For a first look at crystals of four elements, the table shows the formation energy, elastic constant C44 and shear modulus of 19 of them, as calculated with SevenNet-0 in SevenNet 0.13.0.

```
crystal              formation energy (eV/atom)  C44 (GPa)  shear modulus (GPa)
CoNiIrSi6 (P3m1)                         -0.452         10                 10.7
Cd6TeSeS4 (P3m1)                         -0.594         12                 13.3
Na3LuCdSe4 (P-43m)                       -0.983         12                 10.5
La2Cu2PbO6 (I4/mmm)                      -1.945         17                 35.7
La2YScO6 (P-3m1)                         -3.192         17                 18.8
In4SbAsP2 (P-42m)                        -0.164         18                 16.1
Ti5Pt5Si2Ge3 (R3m)                       -0.925         18                 20.6
MgZnSeS (P3m1)                           -1.026         19                 21.2
Sr2ScBiO6 (P4/mmm)                       -2.380         26                 52.4
Al4AgPtRu2 (R-3m)                        -0.616         31                 33.9
CaSnSO2 (P4/mmm)                         -1.557         33                 57.6
Y3AlIn2N6 (P3m1)                         -0.897         35                 35.9
Zn2Al2CdO6 (R3m)                         -1.987         35                 38.5
TiCdSO2 (P4/mmm)                         -1.717         41                 74.0
LiInSn2O6 (R3)                           -1.724         43                 51.2
Co2Cu4PtRu (P4mm)                         0.076         47                 39.6
ZrHf2NbN4 (P4/mmm)                       -1.568         57                 92.1
TaNbMoP3 (R3)                            -0.824         95                 72.3
TiTaNbC3 (P-3m1)                         -0.724        165                131.5
```

The shear modulus runs from 10.5 GPa for Na3LuCdSe4 up to 131.5 GPa for TiTaNbC3. Crystals with a higher elastic constant C44 mostly have a higher shear modulus as well.

Here is one case that does not fit: the elastic constant C44 is 35 GPa for Y3AlIn2N6 and 26 GPa for Sr2ScBiO6, while the shear modulus is 35.9 GPa for Y3AlIn2N6 and 52.4 GPa for Sr2ScBiO6, so Y3AlIn2N6 has the lower shear modulus of the two. Likewise, Co2Cu4PtRu has a higher elastic constant C44 than CaSnSO2 (47 GPa and 33 GPa), and still its shear modulus (39.6 GPa) is lower than that of CaSnSO2 (57.6 GPa). Calculations of this kind say nothing about whether each of these crystals can be made, and some of them exist only on paper.